Calculated distance to the site's neighbours and substitution energy of point defects in crystals that contain gallium

This table collects our PBE results for the distance to the site's neighbours and substitution energy of 13 point defects in crystals that contain gallium. We run all calculations in VASP 6.6.1.

| crystal | crystal structure | defect | mean distance to neighbours (Å) | substitution energy (eV) |
|---|---|---|---|---|
| Ga4PN3 | P3m1 | Ge-doped, cell of 32 atoms | 2.37 | 1.14 |
| AlGa2As2N | Imm2 | Te-doped, cell of 30 atoms | 2.65 | 0.73 |
| Rb2KGaF6 | Fm-3m | Na-doped, cell of 40 atoms | 2.46 | 0.10 |
| AlGa3In2N6 | P3m1 | Cd-doped, cell of 48 atoms | 2.23 | 4.89 |
| GaInP2 | P3m1 | Zn-doped, cell of 36 atoms | 2.43 | 0.35 |
| Ga2InN3 | R3 | Cd-doped, cell of 24 atoms | 2.22 | 2.16 |
| Al2GaInN4 | R3m | Sn-doped, cell of 32 atoms | 2.10 | 0.74 |
| Al2Ga3N5 | I-4m2 | Pb-doped, cell of 50 atoms | 2.26 | 4.25 |
| GaP | zinc blende | S-doped, cell of 32 atoms | 2.48 | 0.73 |
| GaInAs2 | R3m | Si-doped, cell of 28 atoms | 2.47 | 1.24 |
| Nb2GaC | P6_3/mmc | P-doped, cell of 32 atoms | 2.34 | 1.47 |
| AlGaO3 | R32 | Sn-doped, cell of 40 atoms | 2.18 | 6.10 |
| AlGaIn2O6 | R3 | Zn-doped, cell of 40 atoms | 2.15 | 5.64 |

Na-doped Rb2KGaF6 gives the lowest substitution energy we find in this table, 0.10 eV, while Sn-doped AlGaO3 gives the highest substitution energy, 6.10 eV. As a tendency, the table pairs a higher substitution energy with a smaller distance to the site's neighbours. The tendency does not hold for Pb-doped Al2Ga3N5 and Sn-doped Al2GaInN4. Although Pb-doped Al2Ga3N5 has the higher substitution energy of the two, 4.25 eV against 0.74 eV, its distance to the site's neighbours of 2.26 Å is larger than the 2.10 Å of Sn-doped Al2GaInN4. For the remaining crystals the mean substitution energy is 1.03 eV, while for the 6 that contain aluminium it is 3.72 eV. Each defect is neutral, and its energy counts atoms exchanged with the pure elements.